Using the unnamed code with LDA, the change in volume per atom and distance to the site's neighbours of 9 point defects in crystals that contain oxygen were calculated, and they are listed in the following table.

```
crystal     crystal structure                      defect  change in volume (%)  mean distance to neighbours (Å)
SrTiO3       cubic perovskite  Ni-doped, cell of 40 atoms                -1.700                            1.870
SiO2                 P4_2/mnm   F-doped, cell of 24 atoms                 4.359                            1.954
TiO2                 P4_2/mnm  Ga-doped, cell of 24 atoms                -0.009                            1.961
Zn3CuO4                  C2/m                    8.33% Fe                -0.519                            1.982
BaSrNb2O6               Fm-3m  Fe-doped, cell of 30 atoms                -0.948                            2.033
Nb2VWO8                  P2/m                     12.5% F                 1.002                            2.102
Hf2TiNbO8                C2/m                     3.12% F                 0.502                            2.157
Sr2HfSnO6                C2/m                     16.7% F                 8.467                            2.278
Hf3Ti3N4O6               Amm2                    16.7% Cl                 8.090                            2.379
```

The change in volume per atom and the distance to the site's neighbours tend to rise together: a larger change in volume per atom usually goes with a larger distance to the site's neighbours. Compared with Fe-doped BaSrNb2O6, F-doped SiO2 has a larger change in volume per atom (4.359 % against -0.948 %) but a smaller distance to the site's neighbours (1.954 Å against 2.033 Å), which runs against the trend.

The 3 crystals that contain hafnium have a mean distance to the site's neighbours of 2.271 Å, while the others have one of 1.984 Å. The distance to the site's neighbours ranges from 1.870 Å for Ni-doped SrTiO3 to 2.379 Å for Hf3Ti3N4O6 with 16.7% Cl.